Calculated formation energy, density and minimum direct gap of crystals that contain tellurium

Calculations with PBEsol in the unnamed code gave the formation energy, density and minimum direct gap shown here for 7 crystals that contain tellurium.

```
crystal              formation energy (eV/atom)  density (g/cm³)  minimum direct gap (eV)
Ag2P2Te3S3 (Cm)                           -0.04              5.3                    0.170
Hg3Pb3Te4Se2 (P3m1)                       -0.16              6.9                    0.188
InTlTe2 (I4/mcm)                          -0.33              7.6                    0.394
Cd2PbTe2Se (Cm)                           -0.34              6.2                    0.908
Bi2TeCl2O (P-4m2)                         -0.43              7.1                    0.833
Mg6TeS5 (C2)                              -1.30              2.5                    2.512
LaBiTe2O (P4/nmm)                         -1.56              7.2                    0.772
```

The table shows a tendency for the formation energy to be lower in crystals whose minimum direct gap is larger. Against the trend, Cd2PbTe2Se, although its minimum direct gap (0.908 eV) is larger than that of LaBiTe2O (0.772 eV), has a formation energy of -0.34 eV/atom, which is higher than the -1.56 eV/atom of LaBiTe2O. Ag2P2Te3S3 has the smallest minimum direct gap in the table, at 0.170 eV. The largest minimum direct gap, 2.512 eV, is found for Mg6TeS5.